## Volume per atom and density of crystals that contain sulfur

Here I have collected volume per atom and density for 9 crystals that contain sulfur. All values were calculated with PET-OMAD-S+D3(BJ), using UPET.

```
crystal          volume per atom (Å³)  density (g/cm³)
WMoS4 (Pm)                      16.32            6.920
ZnCd2S3 (I-4m2)                 22.12            4.833
MoTeS (R3m)                     19.17            7.379
CdS (R3m)                       24.04            4.991
W2Se3S (P3m1)                   18.23            9.666
Sr4S3O (Pm-3m)                  23.72            4.049
WSeS (Cm)                       17.72            9.213
WMoS4 (Cm)                      16.32            6.921
In2S3 (R-3c)                    21.38            5.062
```

The density is highest for W2Se3S, with 9.666 g/cm³, and lowest for Sr4S3O, with 4.049 g/cm³. Broadly, a higher density comes with a smaller volume per atom in this table, although the pattern is not strict. Compare W2Se3S and WMoS4 (Pm): density 9.666 g/cm³ and 6.920 g/cm³, volume per atom 18.23 Å³ and 16.32 Å³. Here the crystal with the higher density has the larger volume per atom, against the trend. Although the atoms of W2Se3S take up more room than those of WMoS4 (Pm), W2Se3S has the higher density. This comes entirely from the mean atomic mass, which is 106.11 u for W2Se3S and 68.01 u for WMoS4 (Pm). Density is that mass divided by the volume per atom, so the heavier atoms more than make up for the extra volume. Taking the 4 crystals that contain tungsten separately, their mean density comes to 8.180 g/cm³, while the others average 5.263 g/cm³.